Using UPET with PET-OMat-S, the shear modulus and longitudinal speed of sound were calculated for 8 crystals of three elements, and the table below gives the values. The mean atomic mass follows from the chemical formula alone and is not a result of the calculations.

\begin{tabular}{lrrrr}
\hline
crystal & structure & shear modulus (GPa) & longitudinal speed of sound (km/s) & mean atomic mass (u) \\
\hline
MnFeB & P4/mbm & 129.28 & 6.75 & 41 \\
V2FeRu & P4/mmm & 78.64 & 6.19 & 65 \\
VNi4Mo & Pmmn & 94.21 & 6.15 & 64 \\
AlFe2Sn & Heusler & 77.22 & 5.63 & 64 \\
Al3Ru3W2 & P-6m2 & 61.39 & 5.33 & 94 \\
Ga3As2P & Imm2 & 41.07 & 5.00 & 65 \\
CaZn2Pd3 & P6/mmm & 43.06 & 4.52 & 82 \\
CoSnPb & Ima2 & 36.78 & 3.40 & 128 \\
\hline
\end{tabular}

In most cases, a crystal with a higher shear modulus also has a higher longitudinal speed of sound. Compared with V2FeRu, VNi4Mo has the higher shear modulus (94.21 GPa against 78.64 GPa). Even so, its longitudinal speed of sound is lower: 6.15 km/s against 6.19 km/s. MnFeB has the highest shear modulus in the table, 129.28 GPa, and CoSnPb the lowest shear modulus, 36.78 GPa.